For 20 films with (100) faces, the table reports the ionisation energy, electron affinity and band gap. All entries come from HSE06@PBE calculations that we run in GPAW. We relax all crystal structures with r2SCAN before these calculations.

```
crystal,crystal structure,film,ionisation energy (eV),electron affinity (eV),band gap (eV)
SiO2(100),rutile,12.6 Å,9.922,3.18,6.7
GeO2(100),rutile,11.1 Å,9.729,5.82,3.9
SiGeO4(100),Cmmm,6.1 Å,9.575,4.34,5.2
GeSnO4(100),P-42_1m,6.9 Å,9.293,5.89,3.4
CdSeO4(100),Pmn2_1,9.9 Å,9.229,5.21,4.0
HfSnO4(100),Cmmm,10.2 Å,8.492,5.64,2.9
Al2O3(100),C2/m,17.4 Å,8.149,1.92,6.2
BSbO4(100),I-4,9.6 Å,7.916,3.46,4.5
Li2GeO3(100),Cmc2_1,4.8 Å,7.339,1.82,5.5
AlGa2N3(100),Cmc2_1,9.5 Å,6.781,3.27,3.5
PbHBrO(100),Pnma,3.6 Å,6.630,3.04,3.6
BaZrS3(100),Pnma,10.6 Å,6.354,4.22,2.1
ZnCd2SeS2(100),I-4m2,8.1 Å,6.350,3.96,2.4
ZrO2(100),P4_2/nmc,9.0 Å,6.289,1.44,4.9
HfO2(100),P4_2/nmc,8.8 Å,6.249,1.39,4.9
GaAlAs2(100),Pmn2_1,6.1 Å,5.612,4.66,0.9
AlGa2As3(100),Imm2,10.0 Å,5.447,4.04,1.4
Al2InSb3(100),Imm2,8.9 Å,5.072,3.69,1.4
AlGa2Sb3(100),I-4m2,6.6 Å,5.019,4.37,0.6
Si3Sn(100),P2/m,"11.4 Å, H-capped",4.760,3.61,1.2
```

The band gap ranges from 0.6 eV for AlGa2Sb3(100) to 6.7 eV for SiO2(100). A higher ionisation energy mostly goes with a larger band gap in this set. HfSnO4(100) and ZrO2(100) illustrate a departure: the ionisation energy is 8.492 eV for HfSnO4(100) and 6.289 eV for ZrO2(100), but the band gap of HfSnO4(100) (2.9 eV) is smaller than that of ZrO2(100) (4.9 eV). We split the table into the 12 crystals that contain oxygen and the others. Their mean band gap is 4.6 eV and 1.7 eV, respectively. ZnCd2SeS2(100) and HfO2(100) show that a similar ionisation energy (6.350 eV, 6.249 eV) does not imply a similar band gap (2.4 eV, 4.9 eV).